**Calculated Young's modulus and transverse speed of sound of crystals of four elements**

For 7 crystals of four elements, Young's modulus and transverse speed of sound were computed at the PET-OMat-S level using UPET and are summarized in the table. The mean atomic masses listed are formula-based values, not calculation results.

```
crystal,Young's modulus (GPa),transverse speed of sound (km/s),mean atomic mass (u)
ZrHf2TiN4 (C2/m),348.0,3.698,69
Ta3Nb3P2N4 (P1),321.6,3.520,78
ZnCo4CuS8 (F-43m),101.6,2.840,44
CoPdRu2Si8 (P2/m),105.7,2.635,49
AlGa2In2Sb5 (I-4m2),56.9,2.090,100
Ga4Bi2AsP (Cm),61.0,1.998,100
MgCd5Te5Se (Cm),35.4,1.599,109
```

The data show a general trend of Young's modulus rising with transverse speed of sound. Compared with CoPdRu2Si8, ZnCo4CuS8 has a higher transverse speed of sound (2.840 km/s against 2.635 km/s), while its Young's modulus is lower (101.6 GPa against 105.7 GPa).